Band gap, volume per atom and density: results for crystals that contain gallium

This table holds band gap, volume per atom and density for 14 crystals that contain gallium. The calculations used PBEsol as implemented in Quantum ESPRESSO. The mean atomic mass is not a calculated result. It follows from the formula.

```
crystal	band gap (eV)	volume per atom (Å³)	mean atomic mass (u)	density (g/cm³)
GaAuRu2 (P4/mmm)	0.00	14.298	117.2	13.612
ZrHf3Ga2 (Fmm2)	0.00	19.265	127.7	11.007
Cr2GaC (P6_3/mmc)	0.00	10.740	46.4	7.179
GaIn7N8 (Pmm2)	0.00	14.872	61.6	6.877
ScGa2In3N6 (Cm)	0.79	13.786	51.1	6.152
AlGa3O6 (R32)	3.29	9.445	33.2	5.839
GaIn4As5 (R3m)	0.00	27.119	90.4	5.533
Ga2SbAs (P3m1)	0.00	25.530	84.0	5.466
Ga2SbAs (P-4m2)	0.00	25.567	84.0	5.458
YAl2GaN4 (I4/mmm)	1.68	10.507	33.6	5.307
GaIn4Sb2P3 (R3m)	0.00	27.745	86.5	5.180
Ga2SbP (R3m)	0.00	24.169	73.0	5.019
VGaS2 (R-3m)	0.00	16.988	46.2	4.516
Ga3BP4 (P-43m)	1.12	17.640	43.0	4.046
```

Where the mean atomic mass is higher, the volume per atom is usually larger too. The trend fails for GaAuRu2 and Ga2SbP. GaAuRu2 has the higher mean atomic mass of the two, 117.2 u against 73.0 u. Still, its volume per atom is smaller, at 14.298 Å³ against 24.169 Å³. The same holds for ZrHf3Ga2 and Ga2SbAs (P-4m2). ZrHf3Ga2 has a higher mean atomic mass than Ga2SbAs (P-4m2) (127.7 u and 84.0 u). Its volume per atom, however, is smaller (19.265 Å³ and 25.567 Å³). The largest volume per atom is found for GaIn4Sb2P3 (27.745 Å³), the smallest volume per atom for AlGa3O6 (9.445 Å³). The mean volume per atom is 25.753 Å³ for the 4 crystals that contain antimony and 15.466 Å³ for the rest. Band gaps calculated with PBEsol tend to be smaller than measured ones.